### Substitution energy and maximum atomic spin moment across titanium-doped crystals

Here are 12 titanium-doped crystals. We calculated their substitution energy and maximum atomic spin moment with PBE, using Quantum ESPRESSO 7.5.

```
crystal    crystal structure                             defect  substitution energy (eV)  max. spin moment of an atom (μB)
ZrNi5                  F-43m         Ti-doped, cell of 24 atoms                      0.62                               0.3
NbCo2            cubic Laves         Ti-doped, cell of 24 atoms                     -0.45                               0.3
AlF3               ReO3 type         Ti-doped, cell of 32 atoms                      1.19                               0.7
CrCl3                      –  Ti-doped, sheet, cell of 32 atoms                     -1.80                               2.7
Mn2Ni3Pd3              P-4m2         Ti-doped, cell of 32 atoms                     -1.53                               3.8
ScAlCl6                  R-3         Ti-doped, cell of 32 atoms                     -0.45                               0.8
LuYO3                   P3m1         Ti-doped, cell of 30 atoms                      2.58                               0.6
AlGaO3                   R3c         Ti-doped, cell of 40 atoms                     -1.83                               0.6
Al2GaN3                   Cm         Ti-doped, cell of 36 atoms                     -0.41                               0.6
Li2NbBiO6                R-3         Ti-doped, cell of 40 atoms                     -5.59                               0.1
Nb4VC2N3               P-6m2         Ti-doped, cell of 40 atoms                     -0.10                               0.1
Al3InN4                Pm-3m         Ti-doped, cell of 32 atoms                     -4.17                               0.6
```

Which crystal has the highest substitution energy? That's Ti-doped LuYO3, at 2.58 eV. The lowest belongs to Ti-doped Li2NbBiO6, at -5.59 eV. The substitution energy doesn't tell you much about the maximum atomic spin moment here. They aren't related in any clear way. Here's a pair worth a look. Substitution energy: -1.80 eV for Ti-doped CrCl3, -1.83 eV for Ti-doped AlGaO3. Close. Maximum atomic spin moment: 2.7 μB and 0.6 μB. Not close.